# Computed formation energy, density and volume per atom for crystals of space group Pnma

We calculated the formation energy, density and volume per atom of 13 crystals of space group Pnma with MACE-MPA-0, running the calculations in MACE 0.3.16. The table gathers the results. One column needs no calculation at all: the mean atomic mass comes straight from the formula.

```
crystal  formation energy (eV/atom)  density (g/cm³)  mean atomic mass (u)  volume per atom (Å³)
AgAsS                        -0.091              4.9                    72                 24.41
CoGe                         -0.229              8.2                    66                 13.24
Co2Si                        -0.461              7.6                    49                 10.62
Ni2Si                        -0.555              7.4                    48                 10.95
TiGe                         -0.587              6.2                    60                 16.03
VCoSi                        -0.591              6.3                    46                 12.05
CaH2                         -0.643              1.9                    14                 12.02
ZrP2                         -0.944              5.2                    51                 16.23
Ag3PO4                       -1.205              5.9                    52                 14.78
LaTeCl                       -2.070              5.8                   101                 28.72
ZnAl2O4                      -2.628              4.5                    26                  9.62
YHO2                         -2.784              4.1                    30                 12.34
GdScO3                       -3.664              6.5                    50                 12.75
```

Of all the crystals listed, LaTeCl has the largest volume per atom and ZnAl2O4 the smallest volume per atom, with 28.72 Å³ and 9.62 Å³. There is a tendency here, though not a strict law. A higher mean atomic mass generally goes with a larger volume per atom. Not every pair follows this rule. CoGe has a higher mean atomic mass than ZrP2 (66 u against 51 u), yet its volume per atom is smaller: 13.24 Å³ against 16.23 Å³.